## Mean nearest-neighbour distance and density for crystals that contain vanadium

Covered here: 15 crystals that contain vanadium, each with its mean nearest-neighbour distance and density as calculated by PBE in VASP 6.6.1.

```
crystal,structure,mean nearest-neighbour distance (Å),density (g/cm³)
Ta2V2CN3,P-6m2,2.13,10.7
V4Si3Ge,Pmmm,2.48,5.6
V5CN4,I4/m,2.02,6.1
VTe2,CdI2 type,2.71,6.1
Ca3VN3,Cmcm,2.09,3.1
TaV2CN2,Amm2,2.13,9.3
V2Se5,I4/mmm,2.33,3.4
ScVSi2,Pmn2_1,2.49,4.1
V3Sb,Pm-3n,2.54,7.6
Li2VCo3O8,R3m,1.83,4.7
VInS2O2,Cmmm,2.08,4.6
Ta2NbV2C5,Immm,2.17,9.8
VWN2,P4/mmm,2.12,11.3
HfVO4,P2_1,1.92,7.1
VCu3S4,P-43m,2.25,3.8
```

Sorted by density, the crystals fall in no recognizable order of mean nearest-neighbour distance. Values of density range from 3.1 g/cm³ for Ca3VN3 up to 11.3 g/cm³ for VWN2. Whether every one of these crystals can be made is not shown by calculations like these, and some exist only on paper.